We calculated the density, lattice parameter a and formation energy of 8 crystals of space group Pmmm with PBE+rVV10L. The runs were done in VASP. The table below collects the results. The calculations do not produce the mean atomic mass. We obtain it from the formula of each crystal. These calculations do not show whether all of these crystals can be made. Some exist only on paper.

| crystal | density (g/cm³) | a (Å) | mean atomic mass (u) | formation energy (eV/atom) |
|---|---|---|---|---|
| Ta2Co3Ru3 | 13.11 | 3.7467 | 105 | -0.20 |
| Ta2Ni3Ru3 | 12.95 | 3.7321 | 105 | -0.29 |
| Ta2NbWGe8 | 10.43 | 3.3828 | 102 | -0.19 |
| Ta2Al3Ru3 | 10.26 | 3.0894 | 93 | -0.42 |
| Hf2NbWGe8 | 9.93 | 3.3937 | 101 | -0.24 |
| NbWMo2Ge8 | 9.28 | 3.3470 | 87 | -0.17 |
| NbV2WGe8 | 8.61 | 3.3272 | 80 | -0.16 |
| MnZnNi2 | 8.22 | 2.7726 | 59 | -0.16 |

We observe a positive trend between the mean atomic mass and the density. Exceptions may occur. Compare Hf2NbWGe8 with Ta2Al3Ru3. The mean atomic mass is higher for Hf2NbWGe8 (101 u against 93 u). The density is lower for Hf2NbWGe8 (9.93 g/cm³ against 10.26 g/cm³). Although its atoms are heavier, Hf2NbWGe8 is less dense than Ta2Al3Ru3. Its atoms take up more room, at 16.9 Å³ against 15.1 Å³ per atom. Density equals mean atomic mass over volume per atom. The larger volume of Hf2NbWGe8 fully accounts for its lower density. Ta2Co3Ru3 has the highest density in the table, at 13.11 g/cm³. MnZnNi2 has the lowest, at 8.22 g/cm³.